# Thallium-doped crystals: distance to the site's neighbours and change in volume per atom

The table below lists the distance to the site's neighbours and change in volume per atom of 7 thallium-doped crystals, all calculated with SevenNet-0 in SevenNet.

| crystal | crystal structure | defect | mean distance to neighbours (Å) | change in volume (%) |
|---|---|---|---|---|
| Cs2TeCl6 | Fm-3m | Tl-doped, cell of 36 atoms | 3.73 | -1.779 |
| Rb2Zr3OF12 | R-3m | Tl-doped, cell of 36 atoms | 2.90 | -0.074 |
| Mg2Pt | I4/mcm | Tl-doped, cell of 24 atoms | 2.87 | 1.271 |
| Zn3Hg2PbSe6 | Cm | Tl-doped, cell of 36 atoms | 2.81 | 0.985 |
| CdSnS3 | R-3 | Tl-doped, cell of 30 atoms | 2.66 | 2.039 |
| AlInCdO4 | Imma | Tl-doped, cell of 28 atoms | 2.27 | 1.582 |
| CdAl2O4 | spinel | Tl-doped, cell of 28 atoms | 2.18 | 1.408 |

There is a general tendency in the table for a larger change in volume per atom to go with a smaller distance to the site's neighbours, although it does not hold for every pair. Compare Tl-doped CdSnS3 and Tl-doped CdAl2O4. Although Tl-doped CdSnS3 has the larger change in volume per atom (2.039 %, with 1.408 % for Tl-doped CdAl2O4), its distance to the site's neighbours is larger, at 2.66 Å against 2.18 Å. Of the crystals listed, 3 contain cadmium. Their mean change in volume per atom is 1.676 %, whilst the others come to 0.101 %. The change in volume per atom is largest for Tl-doped CdSnS3 (2.039 %) and smallest for Tl-doped Cs2TeCl6 (-1.779 %).